For 16 crystals of space group I4/mmm, we calculated the minimum optical phonon frequency, maximum zone-centre phonon frequency without LO shift and mean nearest-neighbour distance with LDA, using VASP. The results are collected in the following table.

```
crystal   min. optical phonon at Γ (cm⁻¹)  max. phonon at Γ, no LO shift (cm⁻¹)  mean nearest-neighbour distance (Å)
Zr2Ag                              122.51                                 204.0                                2.959
Zr2Au                               94.89                                 214.6                                2.932
NbW2                               155.07                                 255.0                                2.730
CaAl2                              177.24                                 273.1                                2.886
Fe2Ni                              165.26                                 307.6                                2.399
TiAl3                              204.61                                 354.0                                2.676
NbAl3                              174.40                                 363.3                                2.685
NaZn2Al2                           112.26                                 373.2                                2.669
Al3Mo                              198.81                                 383.1                                2.652
Al4CuW                              57.53                                 420.4                                2.564
Al4CuMo                             56.60                                 421.1                                2.557
Ba2GeO4                            107.63                                 533.2                                2.129
Th2TeN2                             71.58                                 549.3                                2.562
Sc2GaN3                             70.01                                 664.7                                2.137
Sc2AlN3                            151.22                                 725.1                                2.080
Ta2O5                             -180.46                                1062.9                                1.900
```

Zr2Ag has the largest mean nearest-neighbour distance of all entries (2.959 Å), while Ta2O5 has the smallest (1.900 Å). Crystals with a larger mean nearest-neighbour distance mostly have a lower maximum zone-centre phonon frequency without LO shift. An exception: Al3Mo has a mean nearest-neighbour distance of 2.652 Å and Fe2Ni one of 2.399 Å, so the mean nearest-neighbour distance of Al3Mo is larger. Even so, the maximum zone-centre phonon frequency without LO shift of Al3Mo (383.1 cm⁻¹) is higher than that of Fe2Ni (307.6 cm⁻¹).

Look for negative entries among the phonon frequencies. Each one marks an imaginary frequency, which means the structure would not stay in this form.